### Table of density, volume per atom and formation energy for crystals that contain palladium

The values in this table are density, volume per atom and formation energy for 14 crystals that contain palladium, calculated in the unnamed plane-wave code at the PBEsol level. The average atomic mass is just a consequence of the composition, so it is not an output of the calculations.

```json
[
  {"crystal": "Mn5Pd", "structure": "P-3m1", "mean atomic mass (u)": 64, "density (g/cm³)": 9.517, "volume per atom (Å³)": 11.083, "formation energy (eV/atom)": 0.04},
  {"crystal": "AgAu2Pd", "structure": "F-43m", "mean atomic mass (u)": 152, "density (g/cm³)": 15.472, "volume per atom (Å³)": 16.319, "formation energy (eV/atom)": -0.05},
  {"crystal": "PdPt3TeO3", "structure": "Pm", "mean atomic mass (u)": 108, "density (g/cm³)": 11.637, "volume per atom (Å³)": 15.469, "formation energy (eV/atom)": -0.10},
  {"crystal": "TiPd3Si8", "structure": "Pm-3m", "mean atomic mass (u)": 49, "density (g/cm³)": 5.042, "volume per atom (Å³)": 16.241, "formation energy (eV/atom)": -0.20},
  {"crystal": "TaNbPd2", "structure": "Pccm", "mean atomic mass (u)": 122, "density (g/cm³)": 12.515, "volume per atom (Å³)": 16.144, "formation energy (eV/atom)": -0.33},
  {"crystal": "AuPd2Sn", "structure": "P4/mmm", "mean atomic mass (u)": 132, "density (g/cm³)": 13.274, "volume per atom (Å³)": 16.529, "formation energy (eV/atom)": -0.38},
  {"crystal": "AlCuPd2", "structure": "Pmmm", "mean atomic mass (u)": 76, "density (g/cm³)": 9.343, "volume per atom (Å³)": 13.479, "formation energy (eV/atom)": -0.58},
  {"crystal": "CoPd3Si4", "structure": "Pm", "mean atomic mass (u)": 61, "density (g/cm³)": 7.430, "volume per atom (Å³)": 13.704, "formation energy (eV/atom)": -0.62},
  {"crystal": "La2ZnPd2Sn", "structure": "Pc", "mean atomic mass (u)": 112, "density (g/cm³)": 8.189, "volume per atom (Å³)": 22.803, "formation energy (eV/atom)": -0.72},
  {"crystal": "PdPtSi", "structure": "Pm", "mean atomic mass (u)": 110, "density (g/cm³)": 12.897, "volume per atom (Å³)": 14.145, "formation energy (eV/atom)": -0.75},
  {"crystal": "HfPd3", "structure": "R-3m", "mean atomic mass (u)": 124, "density (g/cm³)": 13.340, "volume per atom (Å³)": 15.490, "formation energy (eV/atom)": -0.88},
  {"crystal": "La2Pd2Bi", "structure": "P4/mbm", "mean atomic mass (u)": 140, "density (g/cm³)": 9.486, "volume per atom (Å³)": 24.494, "formation energy (eV/atom)": -0.89},
  {"crystal": "Co3Pd2PtO6", "structure": "C2/m", "mean atomic mass (u)": 57, "density (g/cm³)": 9.341, "volume per atom (Å³)": 10.084, "formation energy (eV/atom)": -0.91},
  {"crystal": "Rb2PdI6", "structure": "Fm-3m", "mean atomic mass (u)": 115, "density (g/cm³)": 5.124, "volume per atom (Å³)": 37.404, "formation energy (eV/atom)": -0.97}
]
```

The density is highest for AgAu2Pd, with 15.472 g/cm³, and lowest for TiPd3Si8, with 5.042 g/cm³. Crystals with a higher density tend to have a higher mean atomic mass as well, though this is a tendency rather than a strict rule. An example that does not fit is Mn5Pd against Rb2PdI6: 9.517 g/cm³ against 5.124 g/cm³ in density, but 64 u against 115 u in mean atomic mass, so the mean atomic mass of Mn5Pd is lower. The atoms of Rb2PdI6 are heavier than those of Mn5Pd, yet Rb2PdI6 is the less dense of the two. The reason is that they take up more room: the volume per atom is 37.404 Å³ for Rb2PdI6 against 11.083 Å³ for Mn5Pd. Since density is mean atomic mass over volume per atom, the extra volume outweighs the extra mass. Compare La2Pd2Bi with Co3Pd2PtO6: the density is 9.486 g/cm³ versus 9.341 g/cm³, nearly equal, but the mean atomic mass is 140 u versus 57 u.